This table holds ionisation energy, band gap and electron affinity for 10 films that contain nitrogen, each obtained from PBE calculations run in GPAW 26.7.0 with local orbitals.

| crystal | crystal structure | film | ionisation energy (eV) | band gap (eV) | electron affinity (eV) |
|---|---|---|---|---|---|
| In2AsN(11-20) | P3m1 | 7.9 Å | 4.846 | 0.4 | 4.43 |
| AlInSbN(11-20) | R3m | 3.9 Å | 4.994 | 1.6 | 3.41 |
| Si3N4(0001) | P6_3/m | 7.3 Å | 5.564 | 1.8 | 3.77 |
| B2PN(11-20) | R3m | 5.8 Å | 5.193 | 1.2 | 4.00 |
| CdSiN2(11-20) | R3m | 4.8 Å | 5.079 | 0.4 | 4.64 |
| NbNO(110) | I4_1md | 7.0 Å | 6.336 | 1.6 | 4.69 |
| Ge3N4(0001) | P6_3/m | 7.8 Å | 5.797 | 0.6 | 5.22 |
| GeSnN2(010) | Ima2 | 7.8 Å | 4.590 | 1.1 | 3.48 |
| B2AsN(010) | C2/m | 5.2 Å | 5.077 | 0.3 | 4.79 |
| AlBN2(11-20) | R3m | 7.2 Å | 4.802 | 1.9 | 2.87 |

A larger electron affinity tends to go with a smaller band gap in this set. Counterexample: NbNO(110), electron affinity 4.69 eV, band gap 1.6 eV, against GeSnN2(010), electron affinity 3.48 eV, band gap 1.1 eV. The electron affinity is larger for NbNO(110), the band gap larger. The electron affinity is largest for Ge3N4(0001) at 5.22 eV and smallest for AlBN2(11-20) at 2.87 eV. CdSiN2(11-20): electron affinity 4.64 eV, band gap 0.4 eV. NbNO(110): electron affinity 4.69 eV, band gap 1.6 eV. Close in electron affinity, far apart in band gap.